Substitution energy, distance to the site's neighbours and change in volume per atom across tellurium-doped crystals

The numbers below are calculated, not measured: substitution energy, distance to the site's neighbours and change in volume per atom for 16 tellurium-doped crystals, obtained with MACE-MPA-0 in MACE.

\begin{tabular}{lrrrrr}
\hline
crystal & crystal structure & defect & substitution energy (eV) & mean distance to neighbours (Å) & change in volume (\%) \\
\hline
GaInSb2 & Cm & Te-doped, +2\% biaxial strain in the (11-20) plane, cell of 36 atoms & -0.4 & 2.8852 & 0.2 \\
ZnSnSb2 & I-42d & Te-doped, cell of 32 atoms & -0.2 & 2.8474 & 0.4 \\
ZnIn2SnAs4 & I-42m & Te-doped, cell of 32 atoms & 0.1 & 2.8624 & 1.5 \\
Al2SbAs & P-4m2 & Te-doped, cell of 32 atoms & 0.2 & 2.7538 & 1.3 \\
Al2InAsP2 & P3m1 & Te-doped, cell of 54 atoms & 0.2 & 2.7518 & 0.8 \\
AlGa2As3 & P3m1 & Te-doped, cell of 24 atoms & 0.3 & 2.6950 & 1.7 \\
KSbSe2 & P2/c & Te-doped, cell of 32 atoms & 0.4 & 2.8304 & 1.2 \\
GaAs & I-4m2 & Te-doped, −3\% biaxial strain in the (001) plane, cell of 32 atoms & 0.4 & 2.6738 & 0.9 \\
Ga2Se2S & Imm2 & Te-doped, cell of 45 atoms & 0.6 & 2.6351 & 1.1 \\
Cd5S4O & I-4m2 & Te-doped, cell of 30 atoms & 0.7 & 2.7770 & 2.2 \\
SnS2 & Fd-3m & Te-doped, cell of 48 atoms & 0.7 & 2.8662 & 1.5 \\
Ge & P6\_3/mmc & Te-doped, cell of 72 atoms & 0.9 & 2.7196 & 0.7 \\
LaRu2P2 & I4/mmm & Te-doped, cell of 25 atoms & 1.6 & 2.6237 & 3.6 \\
LiI & NiAs type & Te-doped, cell of 48 atoms & 1.9 & 2.7228 & -0.2 \\
MoP & WC type & Te-doped, cell of 36 atoms & 2.7 & 2.5609 & 1.4 \\
In2Ge2O7 & Fd-3m & Te-doped, cell of 44 atoms & 6.8 & 2.5363 & 7.8 \\
\hline
\end{tabular}

The highest substitution energy in the table belongs to Te-doped In2Ge2O7 (6.8 eV). The lowest belongs to Te-doped GaInSb2 (-0.4 eV). There is a general tendency for the distance to the site's neighbours to be smaller when the substitution energy is higher, but it is a tendency, not a strict rule. Te-doped SnS2 and Te-doped Al2InAsP2 go against the trend. The substitution energy is higher for Te-doped SnS2 (0.7 eV versus 0.2 eV), but the distance to the site's neighbours of Te-doped SnS2 (2.8662 Å) is larger than that of Te-doped Al2InAsP2 (2.7518 Å).